# Poisson's ratio, longitudinal speed of sound and elastic constant C33 computed for a set of crystals of space group P4/mmm

The table lists Poisson's ratio, longitudinal speed of sound and elastic constant C33 for 10 crystals of space group P4/mmm, calculated with MACE-MPA-0 in MACE 0.3.16.

| crystal | Poisson's ratio | longitudinal speed of sound (km/s) | C33 (GPa) |
|---|---|---|---|
| NbAl | 0.3910 | 6.52 | 242.8 |
| Ti2NiMo | 0.3596 | 5.27 | 202.0 |
| MnAl2Ag | 0.3225 | 5.28 | 115.4 |
| Ba2Hf3PbO9 | 0.2651 | 5.75 | 306.6 |
| TaAlPb2O6 | 0.2619 | 5.63 | 249.4 |
| Ti2AlGa | 0.2617 | 6.62 | 179.9 |
| Ba3HfSn2O9 | 0.2444 | 5.93 | 264.4 |
| TiTa2VC4 | 0.2322 | 7.79 | 721.5 |
| ZrTiCN | 0.2292 | 8.85 | 478.7 |
| Li5TiAs2N | 0.1956 | 5.45 | 160.8 |

The longitudinal speed of sound ranges from 5.27 km/s for Ti2NiMo to 8.85 km/s for ZrTiCN. In most pairs of crystals, the one with the higher longitudinal speed of sound also has the higher elastic constant C33. The tendency does not hold for Ti2AlGa and Ba2Hf3PbO9. Although the longitudinal speed of sound of Ti2AlGa is higher (6.62 km/s compared with 5.75 km/s), its elastic constant C33 of 179.9 GPa is lower than the 306.6 GPa of Ba2Hf3PbO9.